A table of crystals that contain boron: elastic constant C13, elastic constant C33 and mean nearest-neighbour distance

What follows is a set of 6 crystals that contain boron, with the elastic constant C13, elastic constant C33 and mean nearest-neighbour distance of each worked out by calculation with PBEsol in VASP.

```
crystal   structure  C13 (GPa)  C33 (GPa)  mean nearest-neighbour distance (Å)
In2BAsP2       P3m1      47.26      180.5                               2.2864
AlB2As3       I-4m2      66.43      213.1                               2.1633
WMoB2         I-4m2     219.54      591.0                               2.0905
Hf3TaB8      P6/mmm     160.21      457.0                               2.0194
Zn3BN3       P4/mmm      83.91      277.7                               1.7444
AlBN2          P3m1     114.96      639.5                               1.6413
```

For mean nearest-neighbour distance, In2BAsP2 sits at the upper end of the table with 2.2864 Å and AlBN2 at the lower end with 1.6413 Å. As a loose trend, the elastic constant C33 is lower in those crystals whose mean nearest-neighbour distance is larger. One pair that breaks the pattern is WMoB2 and Zn3BN3. Although WMoB2 has a larger mean nearest-neighbour distance (2.0905 Å, compared with 1.7444 Å for Zn3BN3), its elastic constant C33 is higher (591.0 GPa, compared with 277.7 GPa).